We use Quantum ESPRESSO to calculate, with PBEsol, the formation energy and effective hole mass of 9 crystals of space group P-43m. The table collects the results.

| crystal | formation energy (eV/atom) | hole mass (mₑ) |
|---|---|---|
| Al4Sb3As | -0.1803 | 0.17 |
| Al4SbAs3 | -0.3324 | 0.20 |
| MgCd3Te4 | -0.4796 | 0.21 |
| CuAg3I4 | -0.3302 | 0.38 |
| Na5Li3Te4 | -0.9020 | 0.58 |
| Al3BN4 | -1.2391 | 0.77 |
| Ti4Ni4SiGe3 | -0.7675 | 0.91 |
| Ti4Ni4Si3Ge | -0.8070 | 1.08 |
| Rb4CrS4 | -0.9466 | 2.56 |

- Crystals with a larger effective hole mass mostly have a lower formation energy.
- Ti4Ni4SiGe3 and Na5Li3Te4 break the tendency. The effective hole mass is larger for Ti4Ni4SiGe3 (0.91 mₑ, against 0.58 mₑ), while the formation energy is higher for Ti4Ni4SiGe3 (-0.7675 eV/atom, against -0.9020 eV/atom).
- The formation energy ranges from -1.2391 eV/atom for Al3BN4 to -0.1803 eV/atom for Al4Sb3As.